## Surface energy, mean nearest-neighbour distance and density of states near the Fermi level in films that contain germanium, calculated values

Below are 14 films that contain germanium. The columns give their surface energy, mean nearest-neighbour distance and density of states near the Fermi level. These values come from PBE calculations in GPAW.

\begin{tabular}{lrrrrr}
\hline
crystal & crystal structure & film & surface energy (J/m²) & mean nearest-neighbour distance (Å) & DOS within 0.2 eV of the Fermi level (states/eV per atom) \\
\hline
GeSnC2(11-20) & R3m & 3.4 Å & 0.684 & 1.757 & 0.4 \\
Si6GeC(11-20) & P3m1 & 5.5 Å & 0.796 & 2.186 & 0.3 \\
Rh2SiGe(100) & Pmn2\_1 & 6.4 Å & 1.459 & 2.379 & 0.5 \\
NiPtGe(100) & I-4m2 & 3.9 Å & 1.294 & 2.382 & 0.6 \\
Pt4SiGe(010) & C2/m & 6.0 Å & 1.328 & 2.439 & 0.3 \\
Pt2SiGe(100) & Pmma & 5.0 Å & 0.574 & 2.464 & 0.2 \\
Re2SiGe(100) & P2\_1 & 4.9 Å & 1.552 & 2.470 & 0.7 \\
NiPd2RuGe2(001) & P-4m2 & 19.5 Å & 1.156 & 2.482 & 0.9 \\
V2WGe6(001) & C222 & 6.6 Å & 1.440 & 2.568 & 1.2 \\
Nb2GeSe(100) & Imm2 & 5.2 Å & 1.869 & 2.571 & 1.1 \\
WGe2(110) & I4/mmm & 9.5 Å & 1.649 & 2.591 & 0.7 \\
Zr2SiGe(010) & P2\_1/m & 3.9 Å & 1.699 & 2.630 & 0.7 \\
AlGeAsSe(110) & P4/mmm & 8.2 Å & 0.279 & 2.644 & 0.3 \\
ZrPtGe2(100) & Pmn2\_1 & 4.1 Å & 1.062 & 2.648 & 0.5 \\
\hline
\end{tabular}

Crystals with a higher surface energy mostly have a higher density of states near the Fermi level as well. This is a tendency, not a strict rule. Rh2SiGe(100) and NiPd2RuGe2(001) go against this tendency. Rh2SiGe(100) has the higher surface energy, 1.459 J/m² against 1.156 J/m². Yet its density of states near the Fermi level is lower, 0.5 states/eV per atom against 0.9 states/eV per atom. Of all crystals here, V2WGe6(001) has the highest density of states near the Fermi level. Its value is 1.2 states/eV per atom. The lowest density of states near the Fermi level is that of Pt2SiGe(100), at 0.2 states/eV per atom. Rh2SiGe(100) has a surface energy of 1.459 J/m², and V2WGe6(001) one of 1.440 J/m². These are nearly equal. The density of states near the Fermi level is 0.5 states/eV per atom for Rh2SiGe(100) but 1.2 states/eV per atom for V2WGe6(001). Split the table by whether the crystals contain platinum. The 4 that do have a mean density of states near the Fermi level of 0.4 states/eV per atom. The rest have 0.7 states/eV per atom.